**Films that contain oxygen: ionisation energy, mean nearest-neighbour distance and band gap**

We use the unnamed code to calculate, with PBEsol, the ionisation energy, mean nearest-neighbour distance and band gap of 16 films that contain oxygen. The table collects the results.

```
crystal          crystal structure                     film  ionisation energy (eV)  mean nearest-neighbour distance (Å)  band gap (eV)
Li9CuO5(311)                     –  14 Å, Cu at the surface                   3.251                                 1.88          1.923
MgZnO2(10-10)                 R-3m                    5.2 Å                   4.091                                 1.91          0.701
WSiO4(110)                  I4_1md                    8.7 Å                   4.757                                 1.74          0.343
Zn2CuGeO4(110)                   –   8 Å, Ge at the surface                   5.211                                 1.89          0.394
KLaHf2O6(100)                I-42m                    5.7 Å                   5.292                                 2.09          3.732
RbSrCO3F(11-20)              P-6m2                   13.2 Å                   5.370                                 1.84          3.749
SrTaNO2(010)                Pmc2_1                   23.0 Å                   5.563                                 2.05          1.404
Ba2SnPbO6(100)                I4/m                   11.8 Å                   5.966                                 2.17          0.284
GaInO3(0001)                   R-3                    9.4 Å                   6.442                                 1.98          1.896
Sc2O3(100)                    C2/m                   22.5 Å                   6.541                                 2.03          3.761
NaTaO3(11-20)                  R3c                   11.0 Å                   6.545                                 1.98          3.037
HfO2(101)                 P4_2/nmc                   11.7 Å                   6.798                                 2.06          4.175
LaTaO4(010)                   P2/c                   17.0 Å                   6.829                                 1.99          3.837
BaMoO4(001)                 I4_1/a                   12.6 Å                   6.905                                 1.93          3.923
V2O5(100)                     Pmmn                    3.5 Å                   7.656                                 1.67          2.441
HfSiO4(110)               I4_1/amd                    7.0 Å                   7.869                                 1.72          4.281
```

- Crystals with a higher ionisation energy mostly have a larger band gap as well.
- Compare Ba2SnPbO6(100) and Li9CuO5(311). The ionisation energy of Ba2SnPbO6(100) is higher, 5.966 eV against 3.251 eV, but its band gap is smaller: 0.284 eV against 1.923 eV.
- Compare also GaInO3(0001) and KLaHf2O6(100): the ionisation energy is 6.442 eV for GaInO3(0001) and 5.292 eV for KLaHf2O6(100), so GaInO3(0001) has the higher ionisation energy. The band gap, however, is smaller for GaInO3(0001) (1.896 eV) than for KLaHf2O6(100) (3.732 eV).
- We find the highest ionisation energy for HfSiO4(110), at 7.869 eV, and the lowest ionisation energy for Li9CuO5(311), at 3.251 eV.
- GaInO3(0001) and Sc2O3(100) have nearly the same ionisation energy, 6.442 eV and 6.541 eV, yet their band gap differs clearly: 1.896 eV against 3.761 eV.